For 12 crystals of space group P4/mmm, the volumes per atom were calculated with r2SCAN in GPAW. The results are listed in the table below. The mean atomic mass is not a calculated result. It follows directly from the chemical formula.

```
crystal      mean atomic mass (u)  volume per atom (Å³)
Nb2CuRu                        88                  15.5
ZrHfSi2                        81                  19.4
SrCaPCl                        49                  27.2
NiIr                          125                  12.4
Ge2TeS                         76                  23.3
CaTiAl2O6                      24                   9.6
Sn2Pb2TeSe3                   127                  29.8
RhRu                          102                  13.7
ZrSiC2                         36                  11.4
Nb2Ru9Mo                       99                  14.4
NaYAsBr                        67                  25.2
TaO2F                          58                  15.1
```

Knowing the volume per atom of a crystal in this table does not allow a useful estimate of its mean atomic mass. No crystal in the table exceeds the volume per atom of Sn2Pb2TeSe3, which is 29.8 Å³, and none falls below that of CaTiAl2O6, which is 9.6 Å³.